# Table of volume per atom, elastic constant C33 and elastic constant C12 for crystals of space group R-3m

Listed below are the volume per atom, elastic constant C33 and elastic constant C12 of 10 crystals of space group R-3m. The numbers come from calculations with PET-OMat-S as the method and UPET as the code.

```
crystal     volume per atom (Å³)  C33 (GPa)  C12 (GPa)
Cu3Rh                       12.6      272.8     120.10
LiY3Mg2Pd2                  23.9       40.3      45.18
Pb5TeSe4                    31.1       59.2      24.70
SiC                         11.1      691.9      97.87
Cd4SnSe3S2                  23.4       94.6      41.85
Al8Ge5B                     20.8      105.9      53.37
TaMo3N4                     10.4      333.2     267.83
Na3CuI4                     31.4       35.4      70.92
Co3Pd3Sn2                   15.0      208.2     166.52
CoNi2Pt                     12.3      360.2     151.43
```

In most pairs of crystals, the one with the larger volume per atom has the lower elastic constant C12. The volume per atom of Na3CuI4 is larger than that of Cd4SnSe3S2, 31.4 Å³ compared with 23.4 Å³, and still its elastic constant C12 is higher: 70.92 GPa for Na3CuI4, 41.85 GPa for Cd4SnSe3S2. Another case of this kind involves Co3Pd3Sn2 and SiC. Although Co3Pd3Sn2 has the larger volume per atom of the two, 15.0 Å³ compared with 11.1 Å³, its elastic constant C12 of 166.52 GPa is higher than the value of 97.87 GPa found for SiC. The highest elastic constant C12 in this set belongs to TaMo3N4 (267.83 GPa) and the lowest to Pb5TeSe4 (24.70 GPa).